This entry collects the Drude plasma energy and volume per atom of 11 crystals with the fluorite structure. The values are results of PBEsol calculations performed with VASP.

```
crystal  Drude plasma energy (eV)  volume per atom (Å³)
TiH2                        2.943                 6.983
LuN2                        7.114                12.431
LaH2                        3.950                14.570
NiPt2                       4.246                15.249
ScCl2                       2.531                20.505
ZrBr2                       2.714                23.920
ScBr2                       2.480                24.725
AgSn2                       8.353                24.815
AuSn2                       7.771                24.816
LuBr2                       3.926                26.030
ScI2                        2.541                31.451
```

No clear relation between the volume per atom and the Drude plasma energy can be discerned in this table. The largest volume per atom in the table belongs to ScI2 (31.451 Å³). The smallest is that of TiH2 (6.983 Å³).